For 11 crystals that contain magnesium I computed the formation energy, mean nearest-neighbour distance and bulk modulus with MACE-MPA-0. The calculations were carried out in MACE, and the table summarizes the results.

| crystal | structure | formation energy (eV/atom) | mean nearest-neighbour distance (Å) | bulk modulus (GPa) |
|---|---|---|---|---|
| Mg3HgTe2S2 | P3m1 | −0.88 | 2.606 | 40.2 |
| MgZnSn2Sb4 | I-4 | −0.09 | 2.737 | 42.5 |
| Mg3ZnHg2Se6 | P1 | −0.81 | 2.573 | 44.4 |
| MgCdGe2As4 | P222_1 | −0.18 | 2.522 | 54.5 |
| Y2Mg3P4 | P-43m | −0.71 | 2.648 | 60.4 |
| Mg2CdSnS4 | P4/mmm | −0.86 | 2.672 | 62.7 |
| SrMgO2 | Pnma | −2.75 | 2.149 | 77.8 |
| MgGeN2 | R3m | −0.44 | 1.898 | 123.1 |
| Mg2ZrO4 | Imma | −3.07 | 2.058 | 139.7 |
| Mg4HfTiO8 | C2/m | −3.09 | 2.007 | 151.3 |
| CaMgPt6O8 | Pm-3 | −1.08 | 2.118 | 178.9 |

Crystals with a larger mean nearest-neighbour distance tend to have a lower bulk modulus, although the trend is not strict. The trend breaks down for Mg2CdSnS4 relative to Mg3ZnHg2Se6. Its mean nearest-neighbour distance is larger, at 2.672 Å against 2.573 Å, but its bulk modulus is higher, at 62.7 GPa against 44.4 GPa. Of the crystals in the table, CaMgPt6O8 has the highest bulk modulus, 178.9 GPa, and Mg3HgTe2S2 has the lowest, 40.2 GPa. With mean nearest-neighbour distances of 2.149 Å and 2.118 Å, SrMgO2 and CaMgPt6O8 are almost alike in this respect. Their bulk moduli, however, are distinctly different: 77.8 GPa and 178.9 GPa. I find a mean bulk modulus of 136.9 GPa for the 4 crystals that contain oxygen, and of 61.1 GPa for the rest.